Here we summarize LDA calculations in CP2K 2026.2 of the elastic constant C12 and minimum optical phonon frequency for 18 crystals that contain antimony.

```
crystal        structure  C12 (GPa)  min. optical phonon at Γ (cm⁻¹)
NiSnSb      half-Heusler       66.9                              124
Al3SbAs2           I-4m2       26.5                               72
InBSbN              P3m1       73.9                               68
SbAsSe3              R3m       30.3                               61
Sb2S3               R-3m       33.0                               61
Al2GaSb3           I-4m2       22.3                               57
Al3SbAsP            P3m1       42.7                               56
Sb2Te2S              R3m       29.6                               54
SbAsTe2Se            R3m       24.1                               53
InBSb2             P-4m2       35.4                               49
GaAlSb2              R3m       34.2                               47
GaSbTe3              R3m       38.8                               43
In4Sb3P            P-43m       40.1                               42
In3SbP2             P3m1       41.9                               35
AlIn2SbAs2          P3m1       40.1                               35
CsHgSb          P6_3/mmc       35.0                               25
Bi3SbS6              R3m       31.7                               24
Si3Sb4            P6_3/m       24.8                              -99
```

In this table there is no clear relation between the elastic constant C12 and the minimum optical phonon frequency. Of all the crystals listed, NiSnSb has the highest minimum optical phonon frequency (124 cm⁻¹) and Si3Sb4 the lowest (-99 cm⁻¹). In the phonon table, a negative frequency stands for an imaginary one. Any such entry means the structure is not stable in this form.